Maximum zone-centre phonon frequency without LO shift, volume per atom and density of crystals of space group I4_1md

SevenNet calculations with SevenNet-l3i5 supplied the maximum zone-centre phonon frequency without LO shift, volume per atom and density of the 13 crystals of space group I4_1md tabulated below.

| crystal | max. phonon at Γ, no LO shift (cm⁻¹) | volume per atom (Å³) | density (g/cm³) |
|---|---|---|---|
| InIrO4 | 704 | 12.207 | 8.412 |
| GaIrO4 | 707 | 10.729 | 8.408 |
| NbAs | 246 | 17.851 | 7.806 |
| AlIrO4 | 792 | 10.112 | 7.750 |
| HfGeO4 | 808 | 11.288 | 7.726 |
| HfNbO4 | 692 | 12.570 | 7.384 |
| TiMoN | 572 | 12.242 | 7.136 |
| HfVO4 | 797 | 11.562 | 7.024 |
| LaGaGe | 230 | 23.612 | 6.593 |
| CrFeB2 | 757 | 8.283 | 6.488 |
| SnSiO4 | 839 | 10.344 | 5.640 |
| TiSiO4 | 841 | 9.341 | 4.146 |
| SiCO4 | 2543 | 9.768 | 2.949 |

In most cases, a crystal whose volume per atom is larger has a lower maximum zone-centre phonon frequency without LO shift. Compared with CrFeB2, SnSiO4 has a larger volume per atom, 10.344 Å³ against 8.283 Å³. Even so, its maximum zone-centre phonon frequency without LO shift of 839 cm⁻¹ is higher than that of CrFeB2, 757 cm⁻¹. In the comparison of HfGeO4 with AlIrO4, too, the tendency does not hold. With 11.288 Å³, HfGeO4 has the larger volume per atom of the two (AlIrO4: 10.112 Å³), yet its maximum zone-centre phonon frequency without LO shift of 808 cm⁻¹ is higher than the 792 cm⁻¹ found for AlIrO4. With each step down the group, the maximum zone-centre phonon frequency without LO shift decreases: AlIrO4 792 cm⁻¹, GaIrO4 707 cm⁻¹, InIrO4 704 cm⁻¹.